In the table, 7 crystals with the half-Heusler structure are listed together with their mean nearest-neighbour distance and density, obtained from MACE-MPA-0+D3(BJ) calculations performed in MACE 0.3.16. The mean atomic mass listed for each crystal is fixed by its formula rather than computed.

| crystal | mean nearest-neighbour distance (Å) | mean atomic mass (u) | density (g/cm³) |
|---|---|---|---|
| LiGaSi | 2.5031 | 35 | 3.602 |
| TiNiGe | 2.4229 | 60 | 6.794 |
| ZrNiGe | 2.5290 | 74 | 7.420 |
| ZrNiSn | 2.6355 | 90 | 7.913 |
| HfNiGe | 2.5130 | 103 | 10.528 |
| ZrPtSn | 2.7483 | 135 | 10.522 |
| LaPtSb | 2.9202 | 152 | 9.870 |

A broad positive relation between mean atomic mass and mean nearest-neighbour distance is observed: a higher mean atomic mass mostly goes with a larger mean nearest-neighbour distance. Compare TiNiGe and LiGaSi: the mean atomic mass is higher for TiNiGe (60 u against 35 u), whereas the mean nearest-neighbour distance of TiNiGe is smaller (2.4229 Å against 2.5031 Å). This does not follow the tendency.